**Calculated degree of spin polarisation near the Fermi level and density of states near the Fermi level of crystals that contain molybdenum**

For 10 crystals that contain molybdenum, the degree of spin polarisation near the Fermi level and density of states near the Fermi level below were computed with r2SCAN using VASP 6.6.1. All structures had been relaxed with PBE first.

| crystal | structure | degree of spin polarisation (%) | DOS within 0.2 eV of the Fermi level (states/eV per atom) |
|---|---|---|---|
| Hf3MoSi4 | Pm | 3.91 | 0.376 |
| FeMoSbP | Pm | 5.25 | 0.610 |
| WMoO5 | Amm2 | 24.10 | 0.208 |
| Ba2VMoO6 | P4/mmm | 1.47 | 0.294 |
| FeMo2 | Fmmm | 19.15 | 0.625 |
| Ti2Mo2CN3 | P3m1 | 31.44 | 0.396 |
| CoMo | R-3m | 6.11 | 0.840 |
| NbCo6Mo | P-6m2 | 18.33 | 0.509 |
| MnMoB2 | I4_1md | 9.63 | 0.384 |
| TaMnMoP3 | R3 | 51.36 | 0.473 |

TaMnMoP3 has the highest degree of spin polarisation near the Fermi level in the table, 51.36 %, and Ba2VMoO6 the lowest, 1.47 %. No clear link between degree of spin polarisation near the Fermi level and density of states near the Fermi level appears in these values.

Some of these crystals exist only on paper, and calculations like these do not show which of them can be made.